### Log entry: Young's modulus, minimum optical phonon frequency and volume per atom of crystals that contain aluminium

Table of Young's modulus, minimum optical phonon frequency and volume per atom for 11 crystals that contain aluminium. The calculations were done in UPET 0.3.1 with PET-OMAD-S.

```
crystal       structure  Young's modulus (GPa)  min. optical phonon at Γ (cm⁻¹)  volume per atom (Å³)
Al4GaIn2Sb7        Imm2                   63.5                            33.52                 30.47
Al2GaInSb4         Pmm2                   63.4                            41.14                 30.22
Al5Ga2Sb2As5        R3m                   83.3                            31.52                 24.39
AlGa3SbP3           R3m                   99.9                            76.37                 22.05
AlCl3              R-3c                   79.6                           116.81                 20.02
MgAlSi           P4/nmm                   52.4                           147.49                 17.77
TiAlAgRu          F-43m                   92.4                           130.90                 14.71
VAl3             I4/mmm                  216.8                           227.53                 14.39
Ti4AlInN2         P-6m2                  228.6                            76.20                 13.44
AlNiCu2            P2/m                  147.5                            99.12                 11.66
AlGaCo2         Heusler                  229.3                           225.39                 11.33
```

The volume per atom runs from 11.33 Å³ for AlGaCo2 up to 30.47 Å³ for Al4GaIn2Sb7. Young's modulus and volume per atom tend to move in opposite directions here: where the Young's modulus is higher, the volume per atom is mostly smaller. Compare Al5Ga2Sb2As5 with MgAlSi: Young's modulus is 83.3 GPa and 52.4 GPa, volume per atom is 24.39 Å³ and 17.77 Å³. So Al5Ga2Sb2As5 has the higher Young's modulus but the larger volume per atom. Mean volume per atom: 26.78 Å³ for the 4 crystals that contain antimony, 14.76 Å³ for all others.